## Crystals that contain bismuth: calculated densities

The densities shown here for 8 crystals that contain bismuth were not measured but calculated, with PBE as implemented in VASP 6.6.1. Values of the mean atomic mass were taken from the chemical formula and did not come from the calculations.

| crystal | density (g/cm³) | mean atomic mass (u) |
|---|---|---|
| EuBi (CsCl type) | 8.68 | 180.47 |
| Bi4Te (P6/mmm) | 8.90 | 192.70 |
| Ga3Bi2N3 (P4/mmm) | 4.62 | 83.64 |
| SnBiF3 (cubic perovskite) | 6.30 | 76.94 |
| Sn4Bi2O (P6/mmm) | 6.98 | 129.83 |
| Bi6Te (Fm-3m) | 9.62 | 197.35 |
| Bi3S (P4/mmm) | 10.02 | 164.75 |
| BiSe4 (Im-3m) | 5.75 | 104.97 |

Crystals with a higher mean atomic mass generally also had a higher density. An exception to this tendency was Bi4Te: its mean atomic mass was higher than that of Bi3S (192.70 u against 164.75 u), yet its density was lower (8.90 g/cm³ against 10.02 g/cm³). The lower density of Bi4Te despite its heavier atoms followed from their larger volume per atom: 35.9 Å³ for Bi4Te and 27.3 Å³ for Bi3S. The density was highest for Bi3S, at 10.02 g/cm³, and lowest for Ga3Bi2N3, at 4.62 g/cm³.